For 18 crystals of three elements, the minimum direct gaps below were calculated with B3LYP using VASP 6.6.1. The crystal structures were relaxed beforehand with PBE. The formula, not the calculation, gives the mean atomic mass.

| crystal | minimum direct gap (eV) | mean atomic mass (u) |
|---|---|---|
| NaLiC2 (Imm2) | 5.353 | 13 |
| Y2TiO5 (Cmcm) | 5.135 | 38 |
| ScAl2N3 (Cmc2_1) | 4.677 | 23 |
| HfSiO4 (P-4m2) | 4.209 | 45 |
| WSnO5 (I4mm) | 3.947 | 55 |
| ZrTi3O8 (Cmmm) | 3.785 | 30 |
| CuAgCl2 (P4/mmm) | 3.485 | 61 |
| KCuCl2 (P4/mmm) | 3.340 | 43 |
| Li3CuO3 (P4_2/mnm) | 3.210 | 19 |
| SiSn3O8 (P2/m) | 3.126 | 43 |
| Zn4PbS5 (I-4m2) | 2.903 | 63 |
| ZnPbS2 (P3m1) | 2.793 | 84 |
| CeTeO (half-Heusler) | 1.888 | 95 |
| Hf4SeS7 (R3m) | 1.729 | 85 |
| ZnCdO2 (R3m) | 1.704 | 52 |
| CdSiAs2 (I-42d) | 1.440 | 73 |
| GaIn3N4 (P-43m) | 1.247 | 59 |
| HgCdTe2 (P-4m2) | 0.846 | 142 |

NaLiC2 has the largest minimum direct gap in the table (5.353 eV), HgCdTe2 the smallest minimum direct gap (0.846 eV). Mean atomic mass and minimum direct gap tend to run opposite ways: a higher mean atomic mass mostly means a smaller minimum direct gap.

HfSiO4 is an exception: its mean atomic mass is higher than that of Li3CuO3 (45 u against 19 u), yet its minimum direct gap is larger (4.209 eV against 3.210 eV). Of the crystals, 3 contain cadmium. Their mean minimum direct gap is 1.330 eV, against 3.388 eV for the rest.